Calculations with PBEsol in GPAW gave the volume per atom and band gap shown here. The table contains 15 crystals of space group I-42m.

| crystal | volume per atom (Å³) | band gap (eV) |
|---|---|---|
| Al3InP4 | 21.6 | 1.6 |
| MnTl2GeTe4 | 29.1 | 0.0 |
| ZnCu2GeTe4 | 26.6 | 0.0 |
| Hg4Te3Se | 33.1 | 0.0 |
| ZrHf2GeO8 | 10.8 | 4.2 |
| ZnIn2S4 | 23.4 | 1.4 |
| Zr3HfSe8 | 23.3 | 0.5 |
| BaCaHf2O6 | 13.6 | 4.1 |
| KYSn2O6 | 12.7 | 1.8 |
| Cu3SbS4 | 19.1 | 0.0 |
| Si7Sn | 21.6 | 0.3 |
| LuScAl2O6 | 9.6 | 3.0 |
| MnCu2SnSe4 | 23.0 | 0.0 |
| SrHfAl2O6 | 10.1 | 3.2 |
| Mg2InAgS4 | 23.1 | 1.6 |

The largest volume per atom in the table belongs to Hg4Te3Se, at 33.1 Å³. The smallest belongs to LuScAl2O6, at 9.6 Å³. As a rule, a larger band gap comes with a smaller volume per atom. The trend is clear but not strict. Against the trend, the volume per atom of ZnIn2S4 is larger than that of Cu3SbS4, at 23.4 Å³ against 19.1 Å³. This holds although the band gap of ZnIn2S4 is larger, at 1.4 eV against 0.0 eV. The 5 crystals that contain oxygen have a mean volume per atom of 11.4 Å³. The other crystals have a mean of 24.4 Å³.